## Results for crystals of space group Cmmm: minimum direct gaps

For 16 crystals of space group Cmmm, the minimum direct gaps were calculated with PBE using ABINIT, and the results are collected in the table below. The geometries used here were obtained from an earlier relaxation with PBEsol. Unlike the other columns, the mean atomic mass requires no calculation, as it is fixed by the formula.

| crystal | minimum direct gap (eV) | mean atomic mass (u) |
|---|---|---|
| TiSiO4 | 1.2 | 23 |
| Sc3AlN4 | 0.3 | 27 |
| ZrGeO4 | 1.4 | 38 |
| ScTaO4 | 2.7 | 48 |
| SnSiO4 | 2.1 | 35 |
| ZrSi3O8 | 3.0 | 25 |
| SiGeO4 | 3.1 | 27 |
| HfGeO4 | 1.7 | 53 |
| HfSiO4 | 2.0 | 45 |
| Sc3InN4 | 0.8 | 38 |
| TiSi3O8 | 1.8 | 22 |
| HfSnO4 | 2.4 | 60 |
| Sc3GaN4 | 0.5 | 33 |
| Si3SnO8 | 3.4 | 28 |
| TiGeO4 | 1.3 | 31 |
| HfSi3O8 | 3.4 | 33 |

In this table, the minimum direct gap and the mean atomic mass show no clear relationship. The mean minimum direct gap is 2.3 eV among the 13 crystals that contain oxygen and 0.5 eV among the rest.